The minimum direct gap and effective electron mass given here for 11 crystals that contain oxygen are calculated values, obtained with r2SCAN in the unnamed code. The crystal structures had previously been relaxed with PBE. The mean atomic mass listed in the table is obtained from the formula alone.

| crystal | structure | minimum direct gap (eV) | mean atomic mass (u) | electron mass (mₑ) |
|---|---|---|---|---|
| Si3SnO8 | Pmm2 | 3.87 | 27.6 | 0.35 |
| InPO3 | R32 | 1.33 | 38.8 | 1.24 |
| MgRh2O4 | spinel | 1.55 | 42.0 | 0.63 |
| CdRh2O4 | spinel | 1.21 | 54.6 | 0.55 |
| Mg4SnO5 | R-3m | 1.16 | 29.6 | 0.68 |
| HfSe2O6 | P2_1/c | 4.69 | 48.0 | 0.97 |
| SnCO4 | P2_1 | 2.34 | 32.5 | 0.49 |
| Mg4Cd3O7 | R-3m | 1.22 | 39.0 | 0.29 |
| KHf2BiO6 | C2/m | 3.63 | 70.1 | 1.42 |
| Li6WSiO8 | P-42m | 0.73 | 23.8 | 2.46 |
| HfSeO5 | Pnma | 3.33 | 48.2 | 0.65 |

The minimum direct gap shows no clear dependence on the effective electron mass among these crystals.